Values of densities of states near the Fermi level in crystals of space group Pm

Calculated densities of states near the Fermi level (method PBE, code SIESTA) are tabulated for 10 crystals of space group Pm. Before these calculations, all structures were relaxed with PBEsol. The mean atomic mass is not a result of the calculations. It follows from the formula.

```
crystal     mean atomic mass (u)  DOS within 0.2 eV of the Fermi level (states/eV per atom)
Pt3RuSiGe3                116.54                                                       0.21
NiPtIr2Si4                 93.82                                                       0.20
Ga2In2SbN3                 66.61                                                       0.13
NbCrB7C                    23.26                                                       0.14
TaNi2PtSi4                 75.72                                                       0.30
Ni3IrSi3Ge                 65.65                                                       0.28
ScVAlAs                    49.45                                                       0.48
Zn3Pt3Ge2                 115.83                                                       0.32
Hf3NiSi4                   88.31                                                       0.46
Ti2NiWSi4                  56.33                                                       0.47
```

Density of states near the Fermi level and mean atomic mass show no consistent trend with respect to each other here. The density of states near the Fermi level ranges from 0.13 states/eV per atom for Ga2In2SbN3 to 0.48 states/eV per atom for ScVAlAs.